Maximum zone-centre phonon frequency without LO shift, volume per atom and minimum optical phonon frequency of crystals that contain gallium

The maximum zone-centre phonon frequency without LO shift, volume per atom and minimum optical phonon frequency below are computed values. We got them with SevenNet-0 in SevenNet 0.13.0, for 11 crystals that contain gallium.

| crystal | structure | max. phonon at Γ, no LO shift (cm⁻¹) | volume per atom (Å³) | min. optical phonon at Γ (cm⁻¹) |
|---|---|---|---|---|
| AlGaBi2 | P-4m2 | 258 | 33.59 | 48 |
| GaIn2Sb2As | P3m1 | 188 | 32.05 | 37 |
| GaInSe2 | I222 | 237 | 26.92 | -59 |
| Al3GaSb2As2 | P3m1 | 316 | 26.86 | 44 |
| LuGaIn2 | P4/mmm | 105 | 22.74 | 56 |
| GaRu3 | Cu3Au type | 188 | 13.96 | -31 |
| Na2GaBC2 | P-6m2 | 798 | 12.81 | -183 |
| SrHfGa2O6 | Imm2 | 685 | 11.58 | -181 |
| AlGaCu2O4 | Pnnm | 750 | 10.79 | 52 |
| GaInB2N4 | Cm | 868 | 9.47 | 106 |
| AlGaO3 | R-3 | 678 | 9.42 | 150 |

Which crystal has the largest volume per atom? That's AlGaBi2, at 33.59 Å³. The smallest belongs to AlGaO3, at 9.42 Å³. The maximum zone-centre phonon frequency without LO shift and the volume per atom mostly pull in opposite directions. The crystals with the higher maximum zone-centre phonon frequency without LO shift tend to have the smaller volume per atom. The trend isn't perfect. Compare AlGaBi2 with LuGaIn2. Maximum zone-centre phonon frequency without LO shift: 258 cm⁻¹ and 105 cm⁻¹. Volume per atom: 33.59 Å³ and 22.74 Å³. So AlGaBi2 has the higher maximum zone-centre phonon frequency without LO shift, but its volume per atom is larger. Let's read the phonon table. Any frequency below zero is an imaginary frequency. When one shows up, this form of the structure is not stable.